Films that contain silicon: work function and surface energy

This report covers 14 films that contain silicon. Their work function and surface energy were obtained from PBE calculations carried out with SIESTA.

| crystal | crystal structure | film | work function (eV) | surface energy (J/m²) |
|---|---|---|---|---|
| TiSi2(100) | Fddd | 6.0 Å | 3.797 | 2.18 |
| Ni2Si(110) | antifluorite | 13.2 Å | 4.665 | 1.74 |
| SnGeSiC(11-20) | R3m | 5.7 Å | 4.658 | 1.11 |
| NbV2Si6(001) | C222 | 12.9 Å | 4.060 | 2.27 |
| SrAl2GaSi(11-20) | P-3m1 | 8.4 Å | 3.378 | 0.81 |
| Ti3Co2NiSi3(110) | Amm2 | 7.0 Å | 3.858 | 2.71 |
| SiC(010) | Cm | 7.0 Å | 4.714 | 1.43 |
| YSi(100) | Cmcm | 4.3 Å | 2.929 | 1.66 |
| HfPdSi(010) | Pnma | 9.7 Å | 4.124 | 2.35 |
| CoSi(001) | P2_13 | 6.6 Å | 4.442 | 2.05 |
| VSi2(0001) | P6_422 | 8.5 Å | 4.012 | 2.24 |
| ZrCo2Si2(100) | I4/mmm | 3.7 Å | 4.346 | 2.51 |
| CoPdSi2(001) | P2_1 | 9.3 Å | 4.624 | 1.33 |
| RuSi(001) | P2_13 | 9.5 Å | 4.520 | 2.22 |

The surface energy does not follow the work function in any clear way across these crystals. SiC(010) has the largest work function in the table, at 4.714 eV, and YSi(100) has the smallest work function, at 2.929 eV.